### Crystals of space group P-43m that contain fluorine: density, minimum optical phonon frequency and lattice parameter a

The following table gives calculated values of density, minimum optical phonon frequency and lattice parameter a for 7 crystals of space group P-43m that contain fluorine. All calculations used PET-MAD-S 1.6 and were run in UPET.

| crystal | density (g/cm³) | min. optical phonon at Γ (cm⁻¹) | a (Å) |
|---|---|---|---|
| Au4NF | 12.17 | 13.6 | 4.8199 |
| Au4PF | 10.33 | -25.8 | 5.1257 |
| Au4AsF | 10.19 | -26.1 | 5.2373 |
| LiGaF4 | 3.43 | 138.8 | 4.1955 |
| Sr4Cl5F3 | 3.32 | -97.3 | 6.6349 |
| Mg4Cl5F3 | 2.70 | -196.4 | 5.8856 |
| LiPF4 | 2.38 | -238.8 | 4.2997 |

In general, the higher the density, the higher the minimum optical phonon frequency, although the trend is not strict. The trend does not hold for every pair. Au4PF has the higher density (10.33 g/cm³ against 3.43 g/cm³), yet its minimum optical phonon frequency is lower than that of LiGaF4 (-25.8 cm⁻¹ against 138.8 cm⁻¹). In the series Au4NF 13.6 cm⁻¹, Au4PF -25.8 cm⁻¹, Au4AsF -26.1 cm⁻¹, one element moves down a group of the periodic table, and the minimum optical phonon frequency falls at each step. Of all entries, LiGaF4 has the highest minimum optical phonon frequency (138.8 cm⁻¹) and LiPF4 the lowest (-238.8 cm⁻¹).

The table of phonon frequencies should be read with one convention in mind: a negative value marks an imaginary frequency. Where such a value occurs, the structure is not stable in this form.